### Maximum atomic spin moment, formation energy and volume per atom for a set of crystals that contain boron

The maximum atomic spin moment, formation energy and volume per atom in this table were calculated for 14 crystals that contain boron with PBE. The calculations were run in VASP.

| crystal | max. spin moment of an atom (μB) | formation energy (eV/atom) | volume per atom (Å³) |
|---|---|---|---|
| Y3Cr7B2 (P6_3/mmc) | 0.71 | 0.137 | 14.48 |
| Ca4Co13B4 (Cmmm) | 1.64 | 0.108 | 13.71 |
| Mn4Fe2B (Fd-3m) | 2.17 | 0.074 | 10.77 |
| Y2MnB2C2 (Ibam) | 2.60 | -0.096 | 14.47 |
| MgFeB4 (P6/mmm) | 2.08 | -0.108 | 8.59 |
| Co21Sn2B6 (Fm-3m) | 1.75 | -0.176 | 10.15 |
| Nb3CrCo2B (Fd-3m) | 0.01 | -0.180 | 13.65 |
| Fe3Rh20B6 (Fm-3m) | 3.31 | -0.181 | 12.43 |
| Ni21Pb2B6 (Fm-3m) | 0.23 | -0.185 | 10.38 |
| Zn2Ni5B2As (P4/mbm) | 0.00 | -0.189 | 10.89 |
| Co6W7B8 (P6/m) | 0.00 | -0.308 | 10.16 |
| TiMn2Ir5B2 (P4/mbm) | 3.92 | -0.358 | 13.23 |
| Ta5FeB4 (P-3m1) | 1.94 | -0.394 | 13.05 |
| TaCoB (Pmmn) | 0.00 | -0.621 | 10.94 |

In this table, the maximum atomic spin moment and the formation energy show no clear relation to each other. The 3 crystals that contain manganese have a mean maximum atomic spin moment of 2.90 μB, and the others one of 1.06 μB. The calculations say nothing about whether all of these crystals can be made. A number of them are known only in theory.